Calculated distance to the site's neighbours, change in volume per atom and substitution energy of point defects in crystals that contain magnesium

Each row gives distance to the site's neighbours, change in volume per atom and substitution energy for one of 14 point defects in crystals that contain magnesium. The values come from SevenNet-l3i5 calculations in SevenNet.

| crystal | crystal structure | defect | mean distance to neighbours (Å) | change in volume (%) | substitution energy (eV) |
|---|---|---|---|---|---|
| MgGa3Ni4 | R-3m | Al-doped, cell of 32 atoms | 2.5019 | −0.212 | −0.6 |
| Mg2Zn2Hg3Te7 | Cm | Al-doped, cell of 28 atoms | 2.6895 | 0.341 | 0.1 |
| MgZnS2 | P-4m2 | Cl-doped, +1.5% biaxial strain in the (001) plane, cell of 32 atoms | 2.6234 | 1.054 | 0.1 |
| MgGaNi2 | Heusler | Mn-doped, cell of 32 atoms | 2.4634 | −0.361 | 0.2 |
| MgHgTeSe | R3m | Cu-doped, cell of 28 atoms | 2.5089 | −2.897 | 0.2 |
| Mg2Cd3Te5 | R3m | Hg-doped, cell of 30 atoms | 2.8777 | 0.175 | 0.6 |
| MgZnO2 | Cm | In-doped, −1.5% biaxial strain in the (10-10) plane, cell of 36 atoms | 2.0881 | 1.226 | 0.8 |
| MgB2 | P6/mmm | Zn-doped, cell of 72 atoms | 2.4968 | −0.078 | 1.0 |
| MgGeN2 | R-3m | C-doped, cell of 28 atoms | 2.1394 | 0.804 | 2.4 |
| MgSiO3 | C2/c | B-doped, cell of 40 atoms | 1.5143 | −2.568 | 3.6 |
| MgZn7O8 | P3m1 | P-doped, cell of 48 atoms | 2.2597 | 2.167 | 4.0 |
| MgAlGaO4 | Imma | Cu-doped, cell of 28 atoms | 1.9894 | −0.152 | 5.0 |
| MgTi2O5 | Cmcm | P-doped, cell of 48 atoms | 2.3837 | 2.202 | 6.6 |
| MgO | R-3m | P-doped, −2.4% biaxial strain in the (111) plane, cell of 32 atoms | 2.2618 | 2.800 | 8.3 |

The substitution energy and the distance to the site's neighbours tend to move in opposite directions in this table. Compare Hg-doped Mg2Cd3Te5 with Al-doped MgGa3Ni4. The substitution energy is 0.6 eV for Hg-doped Mg2Cd3Te5 and −0.6 eV for Al-doped MgGa3Ni4. The distance to the site's neighbours is 2.8777 Å for Hg-doped Mg2Cd3Te5 and 2.5019 Å for Al-doped MgGa3Ni4, so Hg-doped Mg2Cd3Te5 has the larger distance to the site's neighbours despite its higher substitution energy. Of the crystals listed, 6 contain oxygen. Their mean distance to the site's neighbours is 2.0828 Å, against 2.5376 Å for the others. The defects are neutral. Their energies are for atoms exchanged with the pure elements.